### Elastic constant C13 and transverse speed of sound, computed for crystals that contain tin

This table covers 10 crystals that contain tin. Their elastic constant C13 and transverse speed of sound were calculated with GFN1-xTB using tblite.

```
crystal          C13 (GPa)  transverse speed of sound (km/s)
Si5Sn (I-4m2)           64                               3.4
Si3Sn (R-3m)            53                               3.1
Ge5Sn2C (P3m1)          48                               1.6
Si3Ge6Sn5 (R3m)         52                               1.9
GeSn (P-3m1)            38                               1.5
Si2Sn (I-4m2)           61                               2.8
Ge5Sn2C (R3m)           47                               2.0
Ge4Sn (I-4m2)           53                               2.3
SiSn (P-3m1)            42                               1.8
Si5GeSn2 (P3m1)         42                               2.7
```

Si5Sn shows the highest elastic constant C13 in the table (64 GPa), while GeSn shows the lowest (38 GPa). Crystals with a higher elastic constant C13 tend to have a higher transverse speed of sound as well. Compared with Si5GeSn2, Si3Ge6Sn5 has a higher elastic constant C13, 52 GPa against 42 GPa. Even so, its transverse speed of sound of 1.9 km/s is lower than that of Si5GeSn2, 2.7 km/s. A mean elastic constant C13 of 47 GPa holds for the 6 crystals that contain germanium. For the remaining crystals it is 55 GPa. Similar elastic constant C13 does not imply similar transverse speed of sound: Si3Sn (53 GPa, 3.1 km/s) and Si3Ge6Sn5 (52 GPa, 1.9 km/s) show this.